## Crystals that contain silicon: densities of states near the Fermi level

For 10 crystals that contain silicon, I calculated the densities of states near the Fermi level with rev-vdW-DF2, using CP2K 2026.2. The values are collected below. Note that the mean atomic mass column comes from the chemical formula, not from the calculations.

```
crystal	structure	mean atomic mass (u)	DOS within 0.2 eV of the Fermi level (states/eV per atom)
Si3GeSn2C4	R3m	44.2	0.18
ZnSiN2	P-6m2	30.4	0.29
Si2SnPbC2	P3m1	67.7	0.28
SrAg2Si2	I4/mmm	71.9	0.29
Hf2Si3GeC4	R3m	56.2	0.18
NbVW2Si5	Cm	72.4	0.32
TiTaSi	P-62m	85.6	0.89
Si3GePb2C4	R3m	61.9	0.16
Ta2Si	antifluorite	130.0	0.64
SiPbC2	P-3m1	64.8	0.42
```

The highest density of states near the Fermi level in the table belongs to TiTaSi (0.89 states/eV per atom), and the lowest to Si3GePb2C4 (0.16 states/eV per atom). On the whole, the density of states near the Fermi level follows the mean atomic mass: where the mean atomic mass is higher, the density of states near the Fermi level is usually higher too.

One departure from the trend: Si3GePb2C4 has a higher mean atomic mass than ZnSiN2 (61.9 u versus 30.4 u), while its density of states near the Fermi level is lower (0.16 states/eV per atom versus 0.29 states/eV per atom). The same departure from the tendency appears for SrAg2Si2 and SiPbC2. Although SrAg2Si2 has the higher mean atomic mass of the two (71.9 u versus 64.8 u), its density of states near the Fermi level is lower: 0.29 states/eV per atom against 0.42 states/eV per atom. The 3 crystals that contain germanium have a mean density of states near the Fermi level of 0.17 states/eV per atom, against 0.45 states/eV per atom for the others.